**Computed volume per atom, density of states near the Fermi level, Fermi velocity and formation energy for crystals that contain tungsten**

Below are calculated values for 7 crystals that contain tungsten. The table gives the volume per atom, density of states near the Fermi level, Fermi velocity and formation energy, computed with PW91 in Quantum ESPRESSO.

| crystal | volume per atom (Å³) | DOS within 0.2 eV of the Fermi level (states/eV per atom) | mean Fermi velocity (×10⁵ m/s) | formation energy (eV/atom) |
|---|---|---|---|---|
| HfWN (P3m1) | 13.79 | 0.315 | 6.168 | -0.69 |
| TaW (Cmmm) | 17.02 | 0.755 | 6.324 | -0.06 |
| ZrWC2 (P-6m2) | 11.50 | 0.171 | 4.864 | -0.45 |
| TiWGe (R3m) | 16.25 | 1.065 | 2.859 | 0.14 |
| TaWMo (P3m1) | 16.58 | 0.480 | 7.160 | -0.10 |
| TiWC (R3m) | 12.77 | 0.710 | 2.582 | -0.42 |
| TaW (R-3m) | 17.57 | 0.925 | 5.633 | 0.32 |

The largest volume per atom belongs to TaW (R-3m), at 17.57 Å³. The smallest belongs to ZrWC2, at 11.50 Å³. Crystals with a higher formation energy mostly have a larger volume per atom as well. Compare ZrWC2 with HfWN. The formation energy is -0.45 eV/atom for ZrWC2 and -0.69 eV/atom for HfWN. The volume per atom is 11.50 Å³ for ZrWC2 and 13.79 Å³ for HfWN, so it is smaller for the crystal with the higher formation energy.